We report the mean nearest-neighbour distance, heat capacity at 300 K and linear thermal expansion coefficient at 300 K of 8 crystals of two elements. The values were obtained from PET-OMAD-S calculations in UPET.

```
crystal,structure,mean nearest-neighbour distance (Å),isobaric heat capacity at 300 K (J/(K·mol of atoms)),linear thermal expansion at 300 K (×10⁻⁶/K)
BeS,wurtzite,2.10,18.2,5.5
V3Sb,Pm-3n,2.51,23.1,8.7
TaV3,Fm-3m,2.64,24.0,9.9
CuMo3,Cu3Au type,2.72,23.8,8.5
W2Mo,I4/mmm,2.72,23.8,5.3
BaAl4,I4/mmm,2.84,23.7,18.5
Mg3Sb2,C2/m,2.87,24.2,17.0
BaSr3,Fm-3m,4.10,25.4,27.7
```

Crystals with a higher heat capacity at 300 K tend to have a larger mean nearest-neighbour distance as well. TaV3 and BaAl4 run against this tendency. TaV3 has the higher heat capacity at 300 K of the two (24.0 J/(K·mol of atoms) against 23.7 J/(K·mol of atoms)), yet its mean nearest-neighbour distance is smaller (2.64 Å against 2.84 Å).